### Maximum shift of a host atom, defect formation energy and outward shift of the neighbours across a set of aluminium vacancies

Each row of the table is one of 13 aluminium vacancies, and the columns give the maximum shift of a host atom, defect formation energy and outward shift of the neighbours. These numbers were not measured but calculated, with MACE-MPA-0 in MACE 0.3.16.

| crystal | crystal structure | defect | max. shift of a host atom (Å) | defect formation energy (eV) | mean outward shift of neighbours (Å) |
|---|---|---|---|---|---|
| Na3LiAl4O8 | C2 | Al vacancy (site 1 of 3), cell of 31 atoms | 0.54 | 12.18 | 0.37 |
| ScAlN2 | P4/mmm | Al vacancy, cell of 31 atoms | 0.22 | 4.98 | 0.21 |
| LuAlO3 | Cm | Al vacancy (4-fold site), cell of 29 atoms | 0.26 | 11.61 | 0.19 |
| Al2O3 | R-3 | Al vacancy (site 3 of 3), cell of 39 atoms | 0.17 | 3.28 | 0.15 |
| ScAl3O6 | R3 | Al vacancy (site 2 of 3), cell of 39 atoms | 0.46 | 10.98 | 0.11 |
| Sr5Al9 | R-3m | Al vacancy (11-fold site), cell of 27 atoms | 0.16 | 1.02 | 0.00 |
| Al6Sb3AsP2 | Pmm2 | Al vacancy (site 1 of 6), cell of 23 atoms | 0.20 | 4.08 | 0.00 |
| AlCo | CsCl type | Al vacancy, cell of 31 atoms | 0.04 | 3.26 | -0.01 |
| TiNbAl6 | C2/m | Al vacancy (next to 8 Al, 2 Nb and 2 Ti), cell of 23 atoms | 0.05 | 2.15 | -0.02 |
| Al | fcc | Al vacancy, cell of 26 atoms | 0.03 | 0.69 | -0.03 |
| NbAl6W | C2/m | Al vacancy (next to 8 Al, 3 Nb and 1 W), cell of 23 atoms | 0.13 | 1.92 | -0.05 |
| AlP | zinc blende | Al vacancy, cell of 31 atoms | 0.12 | 2.17 | -0.12 |
| AlAs | I-4m2 | Al vacancy, −1% biaxial strain in the (001) plane, cell of 31 atoms | 0.27 | 3.29 | -0.26 |

Of all the crystals in the table, the Al vacancy in Na3LiAl4O8 has the largest outward shift of the neighbours, at 0.37 Å, and the Al vacancy in AlAs has the smallest outward shift of the neighbours, at -0.26 Å. There is a tendency in the table: where the defect formation energy is higher, the outward shift of the neighbours is usually larger as well. It is a tendency, not a strict law, so some crystals may not follow it. One exception is given by the Al vacancy in AlAs and the Al vacancy in Sr5Al9, with values of defect formation energy of 3.29 eV and 1.02 eV and values of outward shift of the neighbours of -0.26 Å and 0.00 Å. Here the crystal with the higher defect formation energy, the Al vacancy in AlAs, has the smaller outward shift of the neighbours. The defect energies below assume that atoms are exchanged with the pure elements. The defects themselves are neutral.